Below are the mean nearest-neighbour distance and maximum zone-centre phonon frequency without LO shift for 7 crystals that contain tin. I obtained every value from revPBE calculations run in GPAW.

| crystal | structure | mean nearest-neighbour distance (Å) | max. phonon at Γ, no LO shift (cm⁻¹) |
|---|---|---|---|
| Mg4GeSn | P4/mmm | 2.8605 | 293 |
| GeSn | zinc blende | 2.7078 | 214 |
| ZrNiSn | half-Heusler | 2.6730 | 218 |
| HfNiSn | half-Heusler | 2.6632 | 218 |
| Si7Sn | P-43m | 2.4261 | 468 |
| SnO2 | fluorite | 2.2330 | 502 |
| SnO2 | P4_2/nmc | 2.0463 | 680 |

Broadly, a crystal with a larger mean nearest-neighbour distance has a lower maximum zone-centre phonon frequency without LO shift in these results. I note an exception in Mg4GeSn compared with ZrNiSn: its mean nearest-neighbour distance is larger (2.8605 Å versus 2.6730 Å), while its maximum zone-centre phonon frequency without LO shift is higher (293 cm⁻¹ versus 218 cm⁻¹). The mean nearest-neighbour distance ranges from 2.0463 Å for SnO2 (P4_2/nmc) to 2.8605 Å for Mg4GeSn.